## Electron affinity, band gap and ionisation energy across films that contain silicon

Calculated electron affinity, band gap and ionisation energy for 7 films that contain silicon follow. Method: PBE+D3, program: SIESTA 5.4.2. Structures were relaxed beforehand with PBEsol.

```
crystal       crystal structure             film  electron affinity (eV)  band gap (eV)  ionisation energy (eV)
SiGeO4(001)             P-42_1m            5.6 Å                   5.212           2.73                     7.9
SnSiO4(100)             P-42_1m            8.9 Å                   5.619           1.84                     7.5
SiO2(010)                    Cc           13.1 Å                   4.963           1.52                     6.5
Si2GeN4(010)             P2_1/m            4.4 Å                   5.142           0.67                     5.8
MgSiO3(001)                C2/c            4.9 Å                   2.209           3.41                     5.6
SiC(10-10)               P6_3mc  5.3 Å, H-capped                   1.936           3.21                     5.1
MgSiN2(100)              Pna2_1           10.6 Å                   2.331           2.24                     4.6
```

The highest ionisation energy in the table belongs to SiGeO4(001) (7.9 eV), the lowest to MgSiN2(100) (4.6 eV). As a rule, the ionisation energy is higher in crystals whose electron affinity is larger.

The tendency does not hold for SnSiO4(100) and SiGeO4(001). Despite a larger electron affinity (5.619 eV against 5.212 eV), SnSiO4(100) has a lower ionisation energy, 7.5 eV against 7.9 eV. Averaged over the 4 crystals that contain oxygen, ionisation energy is 6.9 eV. Over the remaining crystals it is 5.2 eV.